This table presents the band gap and formation energy of 10 crystals that contain rubidium. The values were computed with PBE using CP2K. Mean atomic masses are fixed by the chemical formula and therefore require no calculation.

```
crystal       structure  band gap (eV)  mean atomic mass (u)  formation energy (eV/atom)
RbIO4            I4_1/a          2.655                    46                     -0.5156
RbLiTe2        P6_3/mmc          0.000                    87                     -0.6726
RbRu2SbO6        P4/mmm          0.000                    51                     -0.9113
RbAuBr3            C2/m          0.672                   104                     -0.9882
RbLaTi2S6        P4/mmm          0.000                    51                     -1.4794
RbHf2AlS5O         Amm2          1.066                    65                     -1.5390
Rb2LiBiCl6       P4/mmm          1.550                    60                     -1.5548
RbPH2O4          P2_1/m          5.004                    23                     -1.8002
Cs7RbPb2Cl12        R32          4.308                    84                     -1.8216
Rb4Br3Cl          Pm-3m          4.264                    77                     -1.8767
```

A higher formation energy is usually accompanied by a smaller band gap in this table. Not every pair follows the trend. RbIO4, whose formation energy is higher than that of RbLaTi2S6 (-0.5156 eV/atom versus -1.4794 eV/atom), has a band gap of 2.655 eV, which is larger than the 0.000 eV found for RbLaTi2S6. Averaged over the 3 crystals that contain chlorine, the band gap is 3.374 eV. For the remaining crystals the average is 1.342 eV.